Here we collect 11 crystals that contain gallium. For each one the table gives the density and mean nearest-neighbour distance, calculated with MACE-MPA-0 using MACE 0.3.16.

```
crystal,structure,density (g/cm³),mean nearest-neighbour distance (Å)
Al4GaAsP4,Cm,2.94,2.38
MgAlGa3CdS8,R3m,3.73,2.45
Al5Ga2BN8,P3m1,3.97,1.84
AlGa2,fluorite,4.54,2.70
GaAlN2,Pmn2_1,4.64,1.92
ScGa2BN4,P3m1,4.81,1.83
AlGaIn2As4,Cm,4.91,2.53
AlGa2InO6,Cm,5.45,1.90
ScGa3N4,P-6m2,5.48,2.01
TaNbGa2N4,P-6m2,9.38,2.16
GaAu,Pnma,11.88,2.67
```

In this table there is no clear relation between density and mean nearest-neighbour distance. Crystals that contain aluminium (7 of them) have a mean density of 4.31 g/cm³, whereas the other crystals average 7.89 g/cm³. GaAu comes out on top in density, at 11.88 g/cm³, while Al4GaAsP4 sits at the bottom with 2.94 g/cm³.